Below are minimum direct gaps for 9 crystals of two elements. These are calculated values, obtained with PBEsol in GPAW. Relaxation of the structures was done earlier with PBE, not with the method used here. The atomic mass column is taken from the formula. It was not calculated.

```
crystal    structure  mean atomic mass (u)  minimum direct gap (eV)
SiO2          P6_322                  20.0                    5.526
BP       zinc blende                  20.9                    3.358
Ge3N4          Fd-3m                  39.1                    1.907
Na2O            Pnma                  20.7                    1.748
Na2Te           Pnma                  57.9                    1.553
Na2O        P6_3/mmc                  20.7                    1.516
OsSi           P2_13                 109.2                    0.533
Si3Sn            R3m                  50.7                    0.282
HfC      zinc blende                  95.3                    0.214
```

The mean atomic mass and the minimum direct gap tend to move in opposite directions in this table. Compare Ge3N4 with Na2O (P6_3/mmc). The mean atomic mass is 39.1 u for Ge3N4 and 20.7 u for Na2O (P6_3/mmc). The minimum direct gap is 1.907 eV for Ge3N4 and 1.516 eV for Na2O (P6_3/mmc), so Ge3N4 has the larger minimum direct gap despite its higher mean atomic mass. The minimum direct gap ranges from 0.214 eV for HfC to 5.526 eV for SiO2. Splitting the table, the 3 crystals that contain oxygen average 2.930 eV in minimum direct gap. The others average 1.308 eV.